Computed with SevenNet-0 (SevenNet 0.13.0): longitudinal speed of sound, elastic constant C12 and lattice parameter a for 12 crystals of space group Fm-3m that contain oxygen.

| crystal | longitudinal speed of sound (km/s) | C12 (GPa) | a (Å) |
|---|---|---|---|
| ScPb2SbO6 | 5.466 | 90.61 | 8.186 |
| SrTi2SnO6 | 7.293 | 108.09 | 7.893 |
| Ca6SnPbO2 | 4.472 | 34.90 | 9.720 |
| Sr6SnPbO2 | 3.670 | 32.08 | 10.404 |
| BaSrZr2O6 | 7.003 | 83.29 | 8.454 |
| SrHf2PbO6 | 5.727 | 88.33 | 8.297 |
| Ba6SnPbO2 | 3.311 | 32.72 | 11.078 |
| BaSrNb2O6 | 6.653 | 101.99 | 8.245 |
| NaLaTi2O6 | 7.797 | 105.35 | 7.804 |
| Ba2ZrTaO6 | 5.864 | 85.55 | 8.391 |
| BaCaHf2O6 | 6.363 | 85.25 | 8.311 |
| CaTa2O6 | 7.195 | 78.90 | 7.936 |

The highest elastic constant C12 belongs to SrTi2SnO6 (108.09 GPa) and the lowest to Sr6SnPbO2 (32.08 GPa). The lattice parameter a and the elastic constant C12 tend to move in opposite directions: larger lattice parameter a, lower elastic constant C12. An exception: SrHf2PbO6 has a larger lattice parameter a than CaTa2O6 (8.297 Å, 7.936 Å), and still its elastic constant C12 is higher (88.33 GPa, 78.90 GPa).